**Comparison of work function and density of states near the Fermi level across films with (010) faces that contain nitrogen**

The following values of work function and density of states near the Fermi level were computed for 11 films with (010) faces that contain nitrogen. All calculations were performed with r2SCAN in VASP. The geometries were taken from an earlier relaxation carried out with PBEsol.

| crystal | crystal structure | film | work function (eV) | DOS within 0.2 eV of the Fermi level (states/eV per atom) |
|---|---|---|---|---|
| Zr3CN2(010) | Immm | 9.2 Å | 2.3 | 0.2 |
| ZrTiN2(010) | Pmmn | 6.6 Å | 2.4 | 0.4 |
| Zr4CN3(010) | C2/m | 8.1 Å | 2.7 | 0.4 |
| Zr3Hf3SiC2N3(010) | Cm | 5.0 Å | 3.2 | 0.4 |
| Ti4CN3(010) | C2/m | 7.5 Å | 3.2 | 0.4 |
| TaNbCN(010) | Pmm2 | 11.0 Å | 3.4 | 0.4 |
| HfTiN(010) | Cmmm | 11.2 Å | 3.6 | 0.8 |
| Na3N2O4(010) | – | 8 Å, N at the surface | 4.2 | 1.0 |
| TaNb2N3(010) | Cm | 7.3 Å | 4.3 | 0.5 |
| Ta2NbN3(010) | Amm2 | 7.3 Å | 4.4 | 0.5 |
| Ta3CN2(010) | Imm2 | 4.5 Å | 4.7 | 0.9 |

The largest work function in the table is found for Ta3CN2(010), at 4.7 eV, and the smallest work function for Zr3CN2(010), at 2.3 eV. Crystals with a higher density of states near the Fermi level are generally found to have a larger work function as well, although the trend is not followed in every case. Exceptions do occur. For Na3N2O4(010), a density of states near the Fermi level of 1.0 states/eV per atom is found together with a work function of 4.2 eV, and for Ta2NbN3(010), a density of states near the Fermi level of 0.5 states/eV per atom together with a work function of 4.4 eV. Thus Na3N2O4(010) has the higher density of states near the Fermi level, but its work function is smaller. If the crystals that contain zirconium are taken separately, 4 in number, their mean work function is found to be 2.6 eV, compared with 4.0 eV for the remainder.